Table of outward shift of the neighbours, defect formation energy and maximum shift of a host atom for tellurium vacancies

Here 9 tellurium vacancies are listed with outward shift of the neighbours, defect formation energy and maximum shift of a host atom. These values were calculated in UPET with PET-OMat-S+D3(BJ).

| crystal | crystal structure | defect | mean outward shift of neighbours (Å) | defect formation energy (eV) | max. shift of a host atom (Å) |
|---|---|---|---|---|---|
| MgZn2Te3 | Imm2 | Te vacancy (next to 2 Mg and 2 Zn), cell of 29 atoms | −0.364 | 3.079 | 0.9 |
| W2TeSe3 | P3m1 | Te vacancy, cell of 23 atoms | −0.071 | 2.533 | 0.1 |
| MgHgTe2 | R3m | Te vacancy (next to 1 Hg and 3 Mg), cell of 27 atoms | −0.256 | 1.995 | 2.0 |
| BiSbTe3 | P2_1/m | Te vacancy (next to 3 Bi and 3 Sb), cell of 29 atoms | −0.083 | 1.882 | 0.3 |
| BiSb3Te4S2 | R3m | Te vacancy (site 4 of 4), cell of 29 atoms | −0.159 | 1.839 | 0.4 |
| Ga3InTe4 | P3m1 | Te vacancy (site 1 of 4), cell of 31 atoms | −0.401 | 1.713 | 0.4 |
| BiSb3Te5Se | Cm | Te vacancy (site 3 of 5), cell of 29 atoms | −0.092 | 1.392 | 0.1 |
| As2Te3 | C2/m | Te vacancy (site 2 of 3), cell of 29 atoms | 0.114 | 1.355 | 0.4 |
| GaTlGe2Te2 | R3m | Te vacancy (next to 3 Tl), cell of 23 atoms | −0.253 | 0.746 | 1.1 |

Sorting the table by the defect formation energy does not bring the outward shifts of the neighbours into any clear order. The defect formation energy is highest for the Te vacancy in MgZn2Te3 (3.079 eV). It is lowest for the Te vacancy in GaTlGe2Te2 (0.746 eV). All defects here carry no charge. Atoms are exchanged with the pure elements in the energy reference.